Values of density of states near the Fermi level and outward shift of the neighbours in point defects in crystals that contain aluminium

Below are calculated density of states near the Fermi level and outward shift of the neighbours for 17 point defects in crystals that contain aluminium. The values come from PBEsol calculations run in the unnamed code.

```
crystal,crystal structure,defect,DOS within 0.4 eV of the Fermi level (states/eV per atom),mean outward shift of neighbours (Å)
Al3CoRhRu,Amm2,"Al vacancy (next to 2 Co, 4 Rh and 2 Ru), cell of 23 atoms",0.590,-0.035
MnAl2FeRh4,P4/mmm,"Al vacancy (site 1 of 2), cell of 31 atoms",0.533,-0.029
Ti3Al5Co4,Pm,"Al vacancy (site 2 of 5), cell of 23 atoms",0.729,-0.025
AlP,NiAs type,"P-on-Al antisite, cell of 72 atoms",0.191,-0.058
Al3Pt2,P-3m1,"Pt-on-Al antisite (6-fold site), −0.8% biaxial strain in the (0001) plane, cell of 45 atoms",0.232,0.097
AlAs,rock salt,"As-on-Al antisite, cell of 54 atoms",0.362,0.024
AlW2N,P6_3/mmc,"W vacancy, cell of 31 atoms",0.561,0.050
Al2NiRu,Heusler,"Al-on-Ru antisite, cell of 32 atoms",0.404,0.070
Al2NiPt,I4/mmm,"Ni-on-Al antisite (site 2 of 2), cell of 32 atoms",0.469,-0.014
La2MgZn3Al4,P-4m2,"Mg-on-La antisite, cell of 30 atoms",0.368,-0.006
La2Al2I,P6_3/mmc,"La vacancy, cell of 39 atoms",0.533,0.010
TiNbAl2Ru4,R-3m,"Ru-on-Al antisite, cell of 32 atoms",0.417,-0.007
AlMoB,Cmcm,"Al-on-B antisite, cell of 30 atoms",0.221,0.154
Al6Cu5Rh,Pmmm,"Rh-on-Cu antisite (next to 8 Al, 5 Cu and 1 Rh), cell of 24 atoms",0.250,0.004
ZrAl3,I4/mmm,"Zr vacancy, cell of 39 atoms",0.292,-0.060
TaAl4Ir5,P4/mmm,"Ta-on-Al antisite (site 1 of 2), cell of 40 atoms",0.252,0.045
TiAlNi2,Heusler,"Al-on-Ni antisite, cell of 32 atoms",0.719,0.082
```

In the table, the Zr vacancy in ZrAl3 has the smallest outward shift of the neighbours, -0.060 Å, and the Al-on-B antisite in AlMoB the largest, 0.154 Å. In this set, knowing the outward shift of the neighbours gives no useful indication of the density of states near the Fermi level.